This table contains 16 crystals that contain tin. For each, the volume per atom, Young's modulus and density were calculated with SevenNet-0 in SevenNet. Not all of these crystals are necessarily possible to make. Calculations of this type cannot decide that, and some exist only on paper.

```
crystal        structure  volume per atom (Å³)  Young's modulus (GPa)  density (g/cm³)
SiGe2SnO8             P2                   9.8                    265             5.95
HfSiSn2O8             P2                  11.2                    219             7.07
Mg4GeSnO8           P3m1                  12.0                     96             4.12
MgZn2SnO4           C2/m                  12.2                     79             5.77
Sn3PbO8             Cmmm                  13.1                    171             7.31
WSnO5                 Pm                  14.3                    135             6.36
Ba4ZrSn3O12        Im-3m                  14.9                    210             6.64
Ge3Sn3N8              Cc                  14.9                    138             5.44
CoNiPd4Sn2          Pmmm                  15.4                    112            10.50
K2Si2Sn2O7         P-3m1                  16.5                     62             3.73
Nb8Ni2SiSn          P422                  17.0                    101             8.19
HfSi4Ge2SnO16         C2                  17.1                     43             3.27
Si7Ge4Sn              Cm                  22.6                     82             3.72
Ca6SnPbO2          Fm-3m                  23.0                     71             4.33
Sn6O               P-31m                  23.4                     27             7.40
Ba4MgCdSn2          R-3m                  39.0                     18             4.91
```

SiGe2SnO8 shows the highest Young's modulus in the table, 265 GPa. The lowest Young's modulus, 18 GPa, belongs to Ba4MgCdSn2. Ordering the crystals by Young's modulus shows that the volume per atom is generally smaller where the Young's modulus is higher. The tendency does not hold for Ba4ZrSn3O12 compared with Mg4GeSnO8. Although the Young's modulus of Ba4ZrSn3O12 is higher, at 210 GPa against 96 GPa, its volume per atom of 14.9 Å³ is larger than the 12.0 Å³ of Mg4GeSnO8.